This table collects our WC results for the Fermi velocity and net spin moment per atom of 9 crystals that contain iron. We run all calculations in Quantum ESPRESSO. A relaxation with PBEsol provides the crystal structures for these calculations.

```
crystal             mean Fermi velocity (×10⁵ m/s)  net moment per atom (μB)
FeCoNi (Imm2)                                2.579                      1.61
FeCo2Ni (P-6m2)                              2.600                      1.57
FeCo (R-3m)                                  2.914                      2.03
FeNiPd2 (P2/m)                               3.038                      1.10
Fe2CoPt (Cmmm)                               3.164                      1.83
FeNiPt (Imm2)                                3.480                      1.25
Fe3Au (Cu3Au type)                           3.663                      1.96
Fe2PdPt (Cmmm)                               4.456                      1.63
FePd (P4/mmm)                                4.924                      1.64
```

Of all entries, FePd shows the highest Fermi velocity (4.924 ×10⁵ m/s) and FeCoNi the lowest Fermi velocity (2.579 ×10⁵ m/s). In this table, Fermi velocity and net spin moment per atom show no clear relation. We split the table into the 4 crystals that contain cobalt and the others. The mean Fermi velocity is 2.814 ×10⁵ m/s for the first group and 3.912 ×10⁵ m/s for the second.